The substitution energy and density of states near the Fermi level of 8 tellurium-doped crystals that contain sulfur were computed in the unnamed code at the PBEsol level and are listed here.

| crystal | crystal structure | defect | substitution energy (eV) | DOS within 0.4 eV of the Fermi level (states/eV per atom) |
|---|---|---|---|---|
| Cu2GeS3 | Imm2 | Te-doped, cell of 30 atoms | 0.846 | 0.13 |
| V5S4 | I4/m | Te-doped, cell of 27 atoms | 2.239 | 0.64 |
| NbS | NiAs type | Te-doped, cell of 36 atoms | 2.695 | 0.62 |
| Zr5S8 | R-3m | Te-doped, cell of 52 atoms | 1.757 | 0.41 |
| Nb3S4 | P6_3/m | Te-doped, cell of 28 atoms | 2.602 | 0.42 |
| Cu3AsS4 | Pmn2_1 | Te-doped, cell of 32 atoms | 0.973 | 0.28 |
| La2SeS | P4/mmm | Te-doped, cell of 32 atoms | 1.378 | 0.57 |
| HfTaNb2S8 | – | Te-doped, sheet, cell of 36 atoms | 1.060 | 0.36 |

The highest density of states near the Fermi level in the table belongs to Te-doped V5S4, at 0.64 states/eV per atom, and the lowest to Te-doped Cu2GeS3, at 0.13 states/eV per atom. Where the substitution energy is higher, the density of states near the Fermi level is usually higher too. The tendency fails for Te-doped NbS and Te-doped V5S4. Although Te-doped NbS has the higher substitution energy, 2.695 eV against 2.239 eV, its density of states near the Fermi level of 0.62 states/eV per atom is lower than the 0.64 states/eV per atom of Te-doped V5S4. Defect energies are for neutral defects and for atoms exchanged with the pure elements.